### Computed band gaps for crystals of space group Immm that contain oxygen

Values for band gaps of 14 crystals of space group Immm that contain oxygen come from PBE calculations run in CP2K 2026.2. Geometries come from an earlier relaxation with PBEsol. Only the mean atomic mass is not a calculated value. It follows from the formula.

| crystal | mean atomic mass (u) | band gap (eV) |
|---|---|---|
| Hf2SnO6 | 63.52 | 2.1 |
| Ce2HfO6 | 61.64 | 2.1 |
| ZrHf2O6 | 60.47 | 3.6 |
| BaSr4O5 | 56.78 | 2.5 |
| Cd2CuO3 | 56.06 | 0.0 |
| Hf2TiO6 | 55.65 | 1.8 |
| Zr2NbO6 | 41.26 | 0.0 |
| Sc2TaNbO8 | 40.98 | 2.3 |
| Li2HfO3 | 40.06 | 4.2 |
| NbVRu2O8 | 39.50 | 0.0 |
| WMoSi2O8 | 38.66 | 0.0 |
| HfTi3O8 | 37.51 | 2.0 |
| Ti2MoSnO8 | 36.53 | 0.0 |
| HfSi3O8 | 32.56 | 3.7 |

With almost equal mean atomic mass (40.06 u and 39.50 u), Li2HfO3 and NbVRu2O8 still differ clearly in band gap (4.2 eV and 0.0 eV). Here the mean atomic mass and the band gap look unrelated. The band gap averages 2.8 eV over the 7 crystals that contain hafnium and 0.7 eV over the rest.